The table lists the maximum zone-centre phonon frequency without LO shift, density, minimum optical phonon frequency and mean nearest-neighbour distance of 11 crystals that contain carbon, which we calculate with PET-OMat-S in UPET.

```
crystal,structure,"max. phonon at Γ, no LO shift (cm⁻¹)",density (g/cm³),min. optical phonon at Γ (cm⁻¹),mean nearest-neighbour distance (Å)
TiSiSnC,P3m1,820,4.783,67.13,2.11
Nb3Si5Ge4C4,Pm,878,5.527,-26.58,2.14
VCr5C4,P-3m1,654,6.082,-90.80,1.96
GeSn3C2,I-4m2,498,6.146,69.15,2.32
NbGaGeC,P3m1,812,6.218,-59.29,2.19
CuRuBC,Amm2,835,8.433,138.70,1.89
Zr2TaMoC4,C2/m,687,8.927,115.85,2.25
Ta3SiC4,P-43m,691,9.649,115.43,1.99
Ta3V2CrC6,C2/m,680,10.470,99.07,2.14
TaV2WC4,C2/m,692,10.681,-98.69,2.12
TaWC2,P4/mmm,587,14.856,58.95,2.21
```

The minimum optical phonon frequency reaches its maximum for CuRuBC (138.70 cm⁻¹) and its minimum for TaV2WC4 (-98.69 cm⁻¹). We find no clear link between the density and the minimum optical phonon frequency in this set. Negative numbers in the phonon table mark imaginary frequencies. Where one appears, the structure is not stable in the form given.